Films with (111) faces compared by mean nearest-neighbour distance and surface energy

For 13 films with (111) faces, the table gives mean nearest-neighbour distance and surface energy. Everything in it was computed with PET-OMAD-S in UPET.

| crystal | crystal structure | film | mean nearest-neighbour distance (Å) | surface energy (J/m²) |
|---|---|---|---|---|
| Mo(111) | bcc | 6.4 Å | 2.5755 | 3.28 |
| TiPt3(111) | Cu3Au type | 9.0 Å | 2.6185 | 1.79 |
| Al3Cu(111) | Cu3Au type | 11.2 Å | 2.6728 | 0.89 |
| Nb(111) | bcc | 6.7 Å | 2.6840 | 2.47 |
| HgPt3(111) | Cu3Au type | 4.6 Å | 2.7071 | 1.19 |
| Au(111) | bcc | 16.2 Å | 2.7367 | 1.20 |
| In2Pt(111) | antifluorite | 14.7 Å | 2.7448 | 0.83 |
| PtSn2(111) | fluorite | 11.3 Å | 2.7468 | 0.61 |
| Pt(111) | fcc | 4.5 Å | 2.7584 | 1.68 |
| LiAu3(111) | Cu3Au type | 11.5 Å | 2.7899 | 0.92 |
| Al(111) | fcc | 13.8 Å | 2.8372 | 0.95 |
| Ca2Si(111) | antifluorite | 12.4 Å | 3.0611 | 0.49 |
| K(111) | bcc | 7.6 Å | 4.3823 | 0.11 |

As a rule, a larger mean nearest-neighbour distance goes along with a lower surface energy in this table, though it doesn't hold for every pair. A case that breaks the pattern is Pt(111). Its mean nearest-neighbour distance is larger than that of Al3Cu(111) (2.7584 Å vs. 2.6728 Å), and still its surface energy is higher, 1.68 J/m² against 0.89 J/m² for Al3Cu(111). Compare Nb(111) (mean nearest-neighbour distance 2.6840 Å, surface energy 2.47 J/m²) with Au(111) (mean nearest-neighbour distance 2.7367 Å, surface energy 1.20 J/m²): close in the first, clearly apart in the second.